**Calculated minimum direct gaps of crystals that contain indium**

Listed below are 9 crystals that contain indium together with their minimum direct gaps, as calculated in Quantum ESPRESSO at the WC level. Before these calculations, the structures were relaxed using PBE, which is not the method used for the values here. The mean atomic mass in the table is not a calculated result. It follows directly from the chemical formula.

```
crystal     structure  minimum direct gap (eV)  mean atomic mass (u)
Sc8AlInN10       R-3m                      1.1                 32.08
Sc2GaInO6       P-3m1                      1.9                 37.04
AlInO3            R32                      2.5                 37.96
YGa2InO6           R3                      2.3                 43.92
LuAlGaInO6         Cm                      2.2                 48.25
LuGa2InO6          Cm                      1.8                 52.52
In2O3            Ia-3                      0.8                 55.53
Ga2InBiO6          R3                      2.4                 55.92
In2S3              Cc                      0.9                 65.16
```

In this table there is no clear relation between the minimum direct gap and the mean atomic mass. Of the crystals in the table, 5 contain gallium. Their minimum direct gap averages 2.1 eV, against 1.3 eV for the others.